Calculated with SevenNet-0 in SevenNet: volume per atom and Young's modulus of 18 crystals that contain niobium.

```
crystal,structure,volume per atom (Å³),Young's modulus (GPa)
Ti2NbCN2,Immm,10.268,357
NbMoN2,Pmm2,10.706,302
K2TaNbO6,Fm-3m,13.223,266
Na4Ta3NbO12,Im-3m,12.693,255
NbMoN2,P-6m2,10.766,196
HfNb2VN4,P2/m,10.652,181
NbCo4Mo,F-43m,12.481,160
Ta2NbGe6,C222,16.469,154
Nb3VO8,Cmmm,12.150,154
HfNbCo2Si2,Pmc2_1,13.978,151
TiNbSiGe,Pm,15.864,130
Zr2HfNbO8,P-4m2,11.436,91
Nb4N,Pm-3m,16.341,90
TaNbMn4,F-43m,13.285,71
Hf4TaNb3Re4,P2/m,18.738,71
Zr3Nb3Hg2,R-3,20.403,53
Rb2NbAsP,Immm,30.636,43
TiNbO4,Imm2,18.642,42
```

The volume per atom ranges from 10.268 Å³ for Ti2NbCN2 to 30.636 Å³ for Rb2NbAsP. As a rule, where the volume per atom is larger, the Young's modulus is lower. Against the trend, K2TaNbO6 has a larger volume per atom than Zr2HfNbO8, 13.223 Å³ against 11.436 Å³, and a Young's modulus that is higher, 266 GPa against 91 GPa. Compare K2TaNbO6 (volume per atom 13.223 Å³, Young's modulus 266 GPa) with TaNbMn4 (volume per atom 13.285 Å³, Young's modulus 71 GPa). Close in the first, clearly apart in the second.